### Calculated density of states near the Fermi level, surface energy and maximum atomic spin moment for films with (11-20) faces

For 6 films with (11-20) faces, the density of states near the Fermi level, surface energy and maximum atomic spin moment below were calculated with PBEsol in GPAW.

| crystal | crystal structure | film | DOS within 0.2 eV of the Fermi level (states/eV per atom) | surface energy (J/m²) | max. spin moment of an atom (μB) |
|---|---|---|---|---|---|
| MnCdTe2(11-20) | P-3m1 | 6.2 Å | 0.4 | 0.439 | 4.12 |
| MnAsO3(11-20) | R3m | 5.5 Å | 0.1 | 0.793 | 3.51 |
| MnPdTe2(11-20) | P-3m1 | 8.3 Å | 0.5 | 0.539 | 3.44 |
| Fe2AsI(11-20) | P-6m2 | 5.6 Å | 0.7 | 0.969 | 2.54 |
| CoCu(11-20) | WC type | 3.7 Å | 1.1 | 2.328 | 1.90 |
| NiPd(11-20) | R-3m | 9.3 Å | 1.6 | 2.062 | 0.92 |

Maximum atomic spin moment and surface energy mostly move in opposite directions here. MnAsO3(11-20) runs against this: its maximum atomic spin moment is larger than that of MnPdTe2(11-20) (3.51 μB against 3.44 μB), but its surface energy is higher (0.793 J/m² against 0.539 J/m²). The surface energy averages 0.590 J/m² over the 3 crystals that contain manganese and 1.786 J/m² over all others.